This table gives calculated values of maximum zone-centre phonon frequency without LO shift and volume per atom for 12 crystals that contain lead. The calculations were done with SevenNet-l3i5 in SevenNet. Unlike the other columns, the mean atomic mass is simply worked out from the formula of each crystal.

```
crystal     structure  max. phonon at Γ, no LO shift (cm⁻¹)  volume per atom (Å³)  mean atomic mass (u)
Sr3Zr2PbO9     P4/mmm                                733.07                15.094                    53
SrZr2PbO6       I-42m                                768.50                14.511                    57
ZrTiPb2O6       Fm-3m                                799.79                13.636                    65
ZrTiPb2O6      P4/mcc                                781.26                13.580                    65
SrZrHfPbO6         Pm                                716.61                14.739                    66
HfTi2Pb3O9       Cmmm                                768.68                13.206                    69
ZrSn2Pb3O9     P4/mmm                                706.17                14.345                    73
SrCdPb2S6       I-42m                                549.90                28.054                    81
SnPbTeSe          R3m                                122.90                31.343                   133
RhPb           P6/mmm                                193.43                21.711                   155
VPb3            Pm-3n                                135.79                27.076                   168
PtPb           P6/mmm                                168.72                24.131                   201
```

The maximum zone-centre phonon frequency without LO shift ranges from 122.90 cm⁻¹ for SnPbTeSe up to 799.79 cm⁻¹ for ZrTiPb2O6 (Fm-3m). In most cases, a crystal whose volume per atom is larger has a lower maximum zone-centre phonon frequency without LO shift. Compare Sr3Zr2PbO9 with ZrSn2Pb3O9. Although Sr3Zr2PbO9 has the larger volume per atom of the two (15.094 Å³ and 14.345 Å³), its maximum zone-centre phonon frequency without LO shift of 733.07 cm⁻¹ is higher than the 706.17 cm⁻¹ of ZrSn2Pb3O9. The same thing happens with ZrTiPb2O6 (Fm-3m) and HfTi2Pb3O9. Although ZrTiPb2O6 (Fm-3m) has a larger volume per atom than HfTi2Pb3O9 (13.636 Å³ versus 13.206 Å³), its maximum zone-centre phonon frequency without LO shift is higher (799.79 cm⁻¹ versus 768.68 cm⁻¹). The mean maximum zone-centre phonon frequency without LO shift is 753.44 cm⁻¹ for the 7 crystals that contain oxygen, and 234.15 cm⁻¹ for those that do not.